We calculated the volume per atom, net spin moment per atom and formation energy of 12 crystals of four elements with PBE+U, using VASP 6.6.1. The results are given in the table. Unlike the other columns, the mean atomic mass comes from the formula, not from the calculations.

| crystal | structure | mean atomic mass (u) | volume per atom (Å³) | net moment per atom (μB) | formation energy (eV/atom) |
|---|---|---|---|---|---|
| Rb2MnCrF10 | Pmc2_1 | 33.4 | 16.8 | 0.000 | -2.83 |
| Li4TiCrO6 | C2 | 18.6 | 8.9 | 0.167 | -2.62 |
| MnAgSi3O8 | Pc | 28.9 | 14.4 | 0.308 | -2.60 |
| LiMnPdF6 | P4_2nm | 31.4 | 12.5 | 0.444 | -2.42 |
| Sr3CaNi2O6 | Cm | 43.0 | 14.4 | 0.000 | -2.36 |
| Ca2FeCoO5 | Cc | 30.5 | 12.6 | 0.000 | -2.34 |
| Li4Mn3Cr3O12 | F222 | 24.6 | 9.7 | 0.864 | -2.17 |
| RbCoRe2O8 | P-3m1 | 53.7 | 18.8 | 0.000 | -2.04 |
| V2Mn2InO10 | C2/m | 32.4 | 12.8 | 0.467 | -2.03 |
| Li2Ni3O3F2 | I4/mmm | 27.6 | 9.1 | 0.000 | -1.99 |
| Gd3MnGaS7 | P6_3 | 68.4 | 21.4 | 0.000 | -1.82 |
| Mn4AgAu3O12 | Im-3 | 55.5 | 11.2 | 0.710 | -1.24 |

Where the volume per atom is larger, the mean atomic mass is usually higher too. An exception is MnAgSi3O8. Its volume per atom is larger than that of Mn4AgAu3O12 (14.4 Å³ against 11.2 Å³), but its mean atomic mass is lower: 28.9 u against 55.5 u.